Here 6 crystals that contain hafnium are listed with density of states near the Fermi level and Fermi velocity. These values were calculated in CP2K with optB88-vdW. These calculations start from structures relaxed with PBEsol. The mean atomic mass is taken from the formula, not from the calculations.

<table>
<tr><th>crystal</th><th>structure</th><th>mean atomic mass (u)</th><th>DOS within 0.2 eV of the Fermi level (states/eV per atom)</th><th>mean Fermi velocity (×10⁵ m/s)</th></tr>
<tr><td>HfTeO</td><td>P3m1</td><td>107.36</td><td>0.29</td><td>3.3</td></tr>
<tr><td>ZrHfSiN</td><td>R3m</td><td>77.95</td><td>0.44</td><td>5.8</td></tr>
<tr><td>HfTiSiN</td><td>R3m</td><td>67.11</td><td>0.55</td><td>4.7</td></tr>
<tr><td>HfVSiN</td><td>R3m</td><td>67.88</td><td>0.62</td><td>3.3</td></tr>
<tr><td>HfMoSiN</td><td>R3m</td><td>79.13</td><td>0.74</td><td>3.1</td></tr>
<tr><td>Hf2NiCu</td><td>Amm2</td><td>119.80</td><td>0.96</td><td>2.2</td></tr>
</table>

In most pairs of crystals, the one with the higher density of states near the Fermi level has the lower Fermi velocity. One exception is HfTiSiN. Its density of states near the Fermi level of 0.55 states/eV per atom exceeds the 0.29 states/eV per atom of HfTeO. Its Fermi velocity, 4.7 ×10⁵ m/s, is nevertheless higher than the 3.3 ×10⁵ m/s of HfTeO. At 5.8 ×10⁵ m/s, ZrHfSiN has the highest Fermi velocity in the table. At the other end stands Hf2NiCu, with 2.2 ×10⁵ m/s.